Calculations with r2SCAN in VASP yield the density and mean nearest-neighbour distance of the 6 crystals of the CsCl type that contain chlorine in the table. Only the mean atomic mass is taken directly from the formula.

| crystal | mean atomic mass (u) | density (g/cm³) | mean nearest-neighbour distance (Å) |
|---|---|---|---|
| LiCl | 21.20 | 2.0 | 2.819 |
| AgCl | 71.66 | 6.1 | 2.938 |
| KCl | 37.27 | 2.3 | 3.263 |
| InCl | 75.13 | 4.5 | 3.297 |
| TlCl | 119.91 | 7.1 | 3.321 |
| CsCl | 84.18 | 3.9 | 3.587 |

As a tendency, crystals whose mean atomic mass is higher also have a larger mean nearest-neighbour distance. An exception is AgCl: its mean atomic mass is higher than that of KCl (71.66 u against 37.27 u), yet its mean nearest-neighbour distance is smaller (2.938 Å against 3.263 Å).